We calculated the maximum atomic spin moment, work function and density of states near the Fermi level of 12 films with (100) faces with r2SCAN, using VASP, and collected the results in the table below. The crystal structures used here had been relaxed beforehand with PBEsol.

```
crystal	crystal structure	film	max. spin moment of an atom (μB)	work function (eV)	DOS within 0.2 eV of the Fermi level (states/eV per atom)
CaMnSn(100)	P4/nmm	4.4 Å	4.064	3.160	0.697
LiMnAs(100)	P4/nmm	3.8 Å	3.481	3.411	0.430
MnFeCo(100)	I4mm	4.2 Å	3.893	3.677	0.827
FeNi(100)	Pmmn	6.3 Å	3.159	4.043	0.812
Mn2Ga5(100)	P4/mbm	8.7 Å	3.461	4.214	0.474
Mn2Sb(100)	P4/nmm	3.9 Å	3.776	4.232	0.538
FeCo8(100)	I4/mmm	7.4 Å	2.792	4.437	0.940
FeCoNi(100)	I4mm	4.9 Å	3.056	4.471	0.923
FeCoPt(100)	Imm2	5.3 Å	3.228	4.515	0.759
MgMn2InGe2(100)	–	8 Å, In at the surface	3.455	4.591	0.498
CoCu(100)	C2/m	16.2 Å	1.893	4.854	0.598
VO2(100)	–	11 Å, O at the surface	1.347	5.998	0.333
```

The maximum atomic spin moment is largest for CaMnSn(100) (4.064 μB) and smallest for VO2(100) (1.347 μB). Broadly speaking, the crystals whose maximum atomic spin moment is larger are the ones whose work function is smaller.

One exception is MgMn2InGe2(100) compared with FeCo8(100): MgMn2InGe2(100) has the larger maximum atomic spin moment of the two (3.455 μB against 2.792 μB), yet its work function is larger (4.591 eV against 4.437 eV). Likewise, Mn2Sb(100) has a larger maximum atomic spin moment than FeNi(100) (3.776 μB vs. 3.159 μB) but a work function that is larger (4.232 eV vs. 4.043 eV). The 6 crystals that contain manganese have a mean maximum atomic spin moment of 3.688 μB, compared with 2.579 μB for the others.